# Computed minimum direct gaps for crystals of three elements

For 12 crystals of three elements, the table lists minimum direct gaps. These are calculated values, obtained with HSE03 in VASP. The crystal structures themselves come from an earlier relaxation with PBE. Unlike the other values, the mean atomic mass does not depend on the calculations, only on the formula.

| crystal | structure | mean atomic mass (u) | minimum direct gap (eV) |
|---|---|---|---|
| K5NaSe3 | P-62m | 51 | 1.78 |
| LaAlO3 | cubic perovskite | 43 | 4.75 |
| Y2SO2 | P-3m1 | 48 | 4.18 |
| YScO3 | R3c | 36 | 6.00 |
| B2SbP | P3m1 | 44 | 1.67 |
| LuNbO4 | P-4m2 | 55 | 3.07 |
| GeSnO4 | Pnc2 | 43 | 2.48 |
| Zn3Te2Se | Imm2 | 88 | 1.69 |
| La2CdS4 | I-42d | 74 | 2.51 |
| TiSiO4 | P6_3mc | 23 | 5.38 |
| MgHgS2 | P3m1 | 72 | 1.49 |
| Zn2TeSe | P-4m2 | 84 | 1.62 |

The minimum direct gap is largest for YScO3, at 6.00 eV, and smallest for MgHgS2, at 1.49 eV. If you compare two crystals, the one with the larger minimum direct gap usually has the lower mean atomic mass. Take La2CdS4 and B2SbP, which do not fit: the minimum direct gap of La2CdS4 is larger (2.51 eV, against 1.67 eV for B2SbP), whilst its mean atomic mass is higher (74 u, against 44 u). The 6 crystals that contain oxygen have a mean minimum direct gap of 4.31 eV, compared with 1.79 eV for the rest. With a minimum direct gap of 2.48 eV, GeSnO4 is very close to La2CdS4 at 2.51 eV. Their mean atomic mass is another matter, at 43 u and 74 u respectively.